For this entry we calculated the band gaps of 8 crystals of space group R3m that contain arsenic, using SCAN as implemented in GPAW 26.7.0. Keep in mind that the geometries were taken from a PBE relaxation done beforehand. The mean atomic mass column is taken from the formula, not from any of the runs.

```
crystal,band gap (eV),mean atomic mass (u)
Al2AsP,1.7,39.96
Ga5AsP4,1.5,54.74
Ga2AsP,1.1,61.34
GaAlAs2,1.0,61.64
AlGaSbAs,0.0,73.35
GaInAs2,0.0,83.60
ZnGeAsP,0.0,60.98
ZnSnAsP,0.0,72.50
```

There is a rough trend in the table: a larger band gap mostly comes with a lower mean atomic mass. Take GaAlAs2 (band gap 1.0 eV, mean atomic mass 61.64 u) and ZnGeAsP (band gap 0.0 eV, mean atomic mass 60.98 u). The first has the larger band gap, but its mean atomic mass is higher, which goes against the trend.